The table below covers 8 crystals that contain sulfur. For each one it gives the density, formation energy and elastic constant C13 as I computed them with PBEsol in the unnamed code.

| crystal | structure | density (g/cm³) | formation energy (eV/atom) | C13 (GPa) |
|---|---|---|---|---|
| CuAg3Ge4P4S4 | R3m | 4.714 | -0.13 | 59.3 |
| Cd5HgSe3S3 | P3m1 | 5.726 | -0.53 | 40.1 |
| BeCd5Se3S3 | P3m1 | 5.111 | -0.60 | 43.2 |
| Zn2AlAgS4 | I-42m | 4.099 | -0.79 | 66.0 |
| Zn3Be2SeS4 | I-4m2 | 3.958 | -0.86 | 64.2 |
| Ge2SeS | R-3m | 5.258 | -0.26 | 46.1 |
| ZnHgSeS | R3m | 6.585 | -0.45 | 43.0 |
| Al4SeC2S | I-4 | 3.195 | -0.49 | 86.9 |

Crystals with a higher elastic constant C13 mostly have a lower density, though not in every case. I'd point to Zn2AlAgS4 and Zn3Be2SeS4 as one exception. The elastic constant C13 is 66.0 GPa for Zn2AlAgS4 and 64.2 GPa for Zn3Be2SeS4, while the density is 4.099 g/cm³ for Zn2AlAgS4 and 3.958 g/cm³ for Zn3Be2SeS4, so the density of Zn2AlAgS4 is higher despite its higher elastic constant C13. The elastic constant C13 ranges from 40.1 GPa for Cd5HgSe3S3 up to 86.9 GPa for Al4SeC2S.